## Distance to the site's neighbours and change in volume per atom of point defects in crystals that contain indium

For 12 point defects in crystals that contain indium, distance to the site's neighbours and change in volume per atom were calculated with MACE-MPA-0, using MACE 0.3.16. The table gives the results.

| crystal | crystal structure | defect | mean distance to neighbours (Å) | change in volume (%) |
|---|---|---|---|---|
| ScIn3O6 | R3 | Sn-doped, cell of 40 atoms | 2.13 | 0.2 |
| GaInSbP | Pmm2 | Sn-doped, cell of 32 atoms | 2.72 | -0.2 |
| Ga5InAs6 | Pm | 16.7% Sn | 2.70 | 3.5 |
| Sc2AlInN4 | P2/m | Sr-doped, −0.5% biaxial strain in the (001) plane, cell of 32 atoms | 2.33 | 1.9 |
| In2O3 | R-3c | 25% Ge | 2.00 | -4.8 |
| In4Sb3N | P-4m2 | 12.5% Cd | 2.47 | 0.0 |
| GaInAsP | Cm | 25% Hf | 2.57 | -0.4 |
| InP | rock salt | 12.5% Fe | 2.31 | -2.5 |
| InS | Pnnm | Te-doped, cell of 32 atoms | 2.84 | 2.3 |
| AlIn2SbP2 | P3m1 | Te-doped, cell of 24 atoms | 2.83 | 2.6 |
| MgAlInO4 | Imma | Si-doped, cell of 28 atoms | 1.84 | -5.4 |
| AlIn4As3P2 | R3m | Zn-doped, cell of 30 atoms | 2.49 | -1.3 |

The distance to the site's neighbours ranges from 1.84 Å for Si-doped MgAlInO4 to 2.84 Å for Te-doped InS. As a rule, where the distance to the site's neighbours is larger, the change in volume per atom is larger too.

Against the trend, Zn-doped AlIn4As3P2 has a larger distance to the site's neighbours than Sn-doped ScIn3O6, 2.49 Å against 2.13 Å, and a change in volume per atom that is smaller, -1.3 % against 0.2 %. Nearly equal distance to the site's neighbours (2.72 Å for Sn-doped GaInSbP, 2.70 Å for Ga5InAs6 with 16.7% Sn) comes here with clearly different change in volume per atom, -0.2 % against 3.5 %. Of the crystals listed, 3 contain oxygen. For them the distance to the site's neighbours averages 1.99 Å. The remaining crystals average 2.58 Å.